# A table of crystals of space group Ibam: lattice parameter b, density and volume per atom

The table below lists the lattice parameter b, density and volume per atom of 12 crystals of space group Ibam, all calculated with PBE in the unnamed plane-wave code.

| crystal | b (Å) | density (g/cm³) | volume per atom (Å³) |
|---|---|---|---|
| Na3LiO2 | 11.1255 | 2.0 | 15.245 |
| K2NaAlP2 | 14.6984 | 2.0 | 25.765 |
| K2MnS2 | 12.7161 | 2.4 | 27.749 |
| K2TiAs2 | 13.4889 | 2.9 | 32.136 |
| K2NaGaAs2 | 15.0444 | 3.1 | 28.343 |
| Rb2MnS2 | 13.2991 | 3.2 | 30.512 |
| ZnSiO3 | 11.0086 | 3.3 | 14.378 |
| Cs2MnS2 | 13.9876 | 3.8 | 33.988 |
| NaAlHg2As2 | 11.5101 | 6.5 | 25.592 |
| LiAg3O2 | 10.0043 | 6.9 | 14.517 |
| Lu2Ni3Si5 | 10.9518 | 7.5 | 14.695 |
| Lu2Co3Si5 | 11.2099 | 7.7 | 14.409 |

A larger volume per atom tends to go with a larger lattice parameter b in this table. One pair that breaks the pattern is Rb2MnS2 and K2NaAlP2. Although Rb2MnS2 has a larger volume per atom (30.512 Å³, compared with 25.765 Å³ for K2NaAlP2), its lattice parameter b is smaller (13.2991 Å, compared with 14.6984 Å). A similar volume per atom need not mean a similar lattice parameter b. K2NaAlP2 and NaAlHg2As2 are all but level on volume per atom, at 25.765 Å³ and 25.592 Å³, but their lattice parameter b comes to 14.6984 Å and 11.5101 Å respectively. Where only one element changes, going down a group of the periodic table, the lattice parameter b climbs each time (K2MnS2 12.7161 Å, Rb2MnS2 13.2991 Å, Cs2MnS2 13.9876 Å). Of all the crystals here, K2NaGaAs2 has the largest lattice parameter b, at 15.0444 Å, and LiAg3O2 the smallest lattice parameter b, at 10.0043 Å.

Volumes calculated with PBE tend to be a little larger than measured values, which makes the densities a little too low.